The table below lists the elastic constant C11, transverse speed of sound and formation energy of 15 crystals of space group R-3m that contain nickel, all calculated with PET-OMat-S in UPET.

| crystal | C11 (GPa) | transverse speed of sound (km/s) | formation energy (eV/atom) |
|---|---|---|---|
| Al3Co2Ni2 | 210 | 3.223 | −0.116 |
| AlNi2Cu2 | 230 | 2.731 | −0.143 |
| CoNi2Cu2 | 305 | 2.866 | 0.011 |
| NiIr3Si8 | 209 | 2.103 | −0.459 |
| NiRu3Si8 | 180 | 2.276 | −0.317 |
| Al2Ni2Ag | 176 | 2.608 | −0.120 |
| MnCo2Ni2 | 301 | 3.324 | 0.037 |
| Al4CoNi | 167 | 3.204 | −0.374 |
| AlNi | 195 | 3.052 | −0.403 |
| CoNi2Cu | 323 | 3.004 | 0.013 |
| Co2NiIr | 409 | 3.022 | 0.074 |
| Co2Ni4Pd | 326 | 3.098 | 0.063 |
| Co2Ni2Ru | 372 | 3.316 | 0.115 |
| Ni4CuAgSn2 | 225 | 1.581 | −0.090 |
| CoNi4Si10 | 211 | 3.040 | −0.385 |

In this set, no crystal exceeds Co2Ni2Ru in formation energy (0.115 eV/atom), and none falls below NiIr3Si8 (−0.459 eV/atom). On the whole, the elastic constant C11 is higher in crystals whose formation energy is higher, although not in every case. One exception is Al2Ni2Ag: its formation energy of −0.120 eV/atom is higher than that of CoNi4Si10 (−0.385 eV/atom), but its elastic constant C11, 176 GPa, is lower than the 211 GPa of CoNi4Si10. A useful split is between the 3 crystals that contain silicon and the others. The mean formation energy is −0.387 eV/atom for the former and −0.078 eV/atom for the latter.